## Computed electron affinity and band gap for a set of films that contain aluminium

Using rSCAN as implemented in VASP, we computed the electron affinity and band gap of 8 films that contain aluminium, and the table shows them side by side. Before these calculations, the crystal structures were relaxed with PBEsol.

| crystal | crystal structure | film | electron affinity (eV) | band gap (eV) |
|---|---|---|---|---|
| Al2SbP(11-20) | R3m | 8.2 Å | 4.31 | 1.107 |
| Al2O3(0001) | R-3c | 10.8 Å | 1.38 | 5.583 |
| AlAgSe2(110) | I-42d | 10.4 Å | 4.02 | 2.064 |
| Al2PN(11-20) | R3m | 10.3 Å | 4.00 | 1.145 |
| AlGaSbAs(11-20) | R3m | 12.6 Å | 4.18 | 0.912 |
| Al2Ga5In3N10(11-20) | – | 8 Å, Al at the surface | 4.44 | 1.355 |
| Al2AsP(100) | Pmn2_1 | 3.9 Å | 3.77 | 2.371 |
| LiAlO2(11-20) | R-3m | 8.4 Å | 2.05 | 4.126 |

At the top stands Al2Ga5In3N10(11-20), whose electron affinity of 4.44 eV is the largest in the table. At the other end lies Al2O3(0001), at 1.38 eV. A larger electron affinity generally goes with a smaller band gap here, although individual crystals may not follow it. The rule does not hold for every pair. Al2Ga5In3N10(11-20) has a larger electron affinity than AlGaSbAs(11-20) (4.44 eV against 4.18 eV), yet a larger band gap (1.355 eV against 0.912 eV).